Here we turn to 8 point defects in crystals that contain oxygen. Their change in volume per atom and distance to the site's neighbours, as listed in the table, come from calculations with PBEsol performed in the unnamed code.

```
crystal  crystal structure                                                                  defect  change in volume (%)  mean distance to neighbours (Å)
InAgO2                R-3m                                              Zn-doped, cell of 28 atoms                  −2.5                            2.118
NbAlO4                Pnc2                                              Si-doped, cell of 24 atoms                  −1.3                            1.818
Cu2PdO4             I4_1/a                                               N-doped, cell of 28 atoms                  −0.6                            1.900
Sc3InO               Pm-3m                                               N-doped, cell of 35 atoms                   0.2                            2.181
InCuO2                C2/m  Zn-doped, +0.75% biaxial strain in the (11-20) plane, cell of 36 atoms                   0.8                            1.823
ScSbO4                 I-4                                                                 6.25% F                   1.1                            2.157
SnO2                rutile                                                                 3.12% P                   3.0                            2.371
NaHO                P2_1/m                                                                12.5% Ba                  41.4                            2.882
```

Broadly speaking, change in volume per atom and distance to the site's neighbours move together: the crystals whose change in volume per atom is larger mostly show a larger distance to the site's neighbours. Counter to this trend, the change in volume per atom of Zn-doped InCuO2 (0.8 %) is larger than that of Zn-doped InAgO2 (−2.5 %), and yet the distance to the site's neighbours of Zn-doped InCuO2 (1.823 Å) is smaller than that of Zn-doped InAgO2 (2.118 Å).